Films with (100) faces, surface energy and ionisation energy

The table lists surface energy and ionisation energy for 15 films with (100) faces, all calculated with r2SCAN+D4 in the unnamed plane-wave code.

| crystal | crystal structure | film | surface energy (J/m²) | ionisation energy (eV) |
|---|---|---|---|---|
| Ga2AgAsSe2(100) | I-4m2 | 8.0 Å | 0.6 | 4.546 |
| ThSiO4(100) | I4_1/amd | 10.7 Å | 1.0 | 7.130 |
| KAg2AsO4(100) | I-42m | 8.8 Å | 0.5 | 5.529 |
| Ba2Sr2P2O(100) | I4/mmm | 4.8 Å | 0.6 | 2.285 |
| InAg2BS4(100) | I-4 | 11.1 Å | 0.8 | 5.117 |
| Zn2GaNO2(100) | Cmc2_1 | 14.4 Å | 1.1 | 5.742 |
| KAuS(100) | Cmcm | 15.7 Å | 0.3 | 4.512 |
| CaH2(100) | Pnma | 8.9 Å | 0.7 | 5.737 |
| Ba2Cu2O3(100) | C2/m | 6.5 Å | 0.6 | 3.434 |
| MgZn4O5(100) | C2/m | 4.3 Å | 2.4 | 5.031 |
| Ga5AsP3N(100) | Imm2 | 7.5 Å | 0.9 | 5.132 |
| ZnHgSe2(100) | Pna2_1 | 14.3 Å | 0.3 | 5.716 |
| Al2BN3(100) | Cmc2_1 | 13.4 Å | 3.1 | 5.011 |
| Ag2S3(100) | Fdd2 | 6.0 Å | 0.5 | 5.724 |
| SrCu2O3(100) | Pmmn | 4.0 Å | 1.2 | 4.458 |

No clear trend links the surface energy to the ionisation energy here. Similar ionisation energy, different surface energy: InAg2BS4(100) has 5.117 eV and 0.8 J/m², MgZn4O5(100) has 5.031 eV and 2.4 J/m².